### Log entry: density of states near the Fermi level and work function of sheets that contain tungsten

The numbers in this table are calculated, not measured: density of states near the Fermi level and work function for 8 sheets that contain tungsten, from PBE runs in VASP.

| crystal | DOS within 0.2 eV of the Fermi level (states/eV per atom) | work function (eV) |
|---|---|---|
| ZrTiWS6 | 0.59 | 5.49 |
| TaWSe2S2 | 0.53 | 5.55 |
| HfWSe4 | 0.52 | 5.53 |
| TiWSe4 | 0.52 | 5.49 |
| V2WS6 | 0.51 | 5.90 |
| ZrWSe4 | 0.50 | 5.53 |
| TiNbWS6 | 0.48 | 5.95 |
| NbWMoS6 | 0.36 | 5.83 |

In most cases the crystal with the larger work function has the lower density of states near the Fermi level. TaWSe2S2 and HfWSe4 don't fit this. The work function of TaWSe2S2 is larger (5.55 eV vs. 5.53 eV), but its density of states near the Fermi level of 0.53 states/eV per atom is higher than the 0.52 states/eV per atom of HfWSe4.